Crystals that contain antimony: density, formation energy and net spin moment per atom

Below are the density, formation energy and net spin moment per atom of 7 crystals that contain antimony. We calculated them with PBEsol, using VASP 6.6.1.

```
crystal	structure	density (g/cm³)	formation energy (eV/atom)	net moment per atom (μB)
CeCuSb2	P4/nmm	8.23	-0.657	0.105
CeAuBiSb	Pmm2	11.19	-0.630	0.140
Co2Cu3AgSb2	R3m	9.11	0.201	0.043
CrMoSb4	P2/m	7.81	0.134	0.000
PrSbTe	P4/nmm	7.63	-1.166	0.635
LaFe4Sb12	Im-3	8.16	-0.293	0.049
MnCuSb	I-4m2	7.46	0.147	0.000
```

Compare the formation energy with the net spin moment per atom. In most cases the crystal whose formation energy is higher has the smaller net spin moment per atom. Compare Co2Cu3AgSb2 and CrMoSb4. Co2Cu3AgSb2 has the higher formation energy, 0.201 eV/atom against 0.134 eV/atom. But its net spin moment per atom, 0.043 μB, is larger than the 0.000 μB of CrMoSb4.